For 11 crystals that contain phosphorus, the band gaps were calculated with Quantum ESPRESSO 7.5 at the AM05 level. The results are given in the table. The mean atomic mass was determined from the formula of each crystal, not from the calculations.

| crystal | band gap (eV) | mean atomic mass (u) |
|---|---|---|
| BP (wurtzite) | 0.833 | 20.9 |
| Al2PN (R3m) | 0.000 | 24.7 |
| AlBP2 (P-4m2) | 0.517 | 24.9 |
| Li2MnCoP2 (P-4m2) | 0.000 | 31.6 |
| GaP (wurtzite) | 1.292 | 50.3 |
| Li2HfCoP2 (P-4m2) | 0.000 | 52.2 |
| RuP2 (Pnnm) | 0.453 | 54.3 |
| BaLiP (P-6m2) | 0.656 | 58.4 |
| InP (wurtzite) | 0.673 | 72.9 |
| In3As2P (P3m1) | 0.000 | 87.5 |
| Ir2P (antifluorite) | 0.000 | 138.5 |

No clear relation between the band gap and the mean atomic mass is apparent in this table.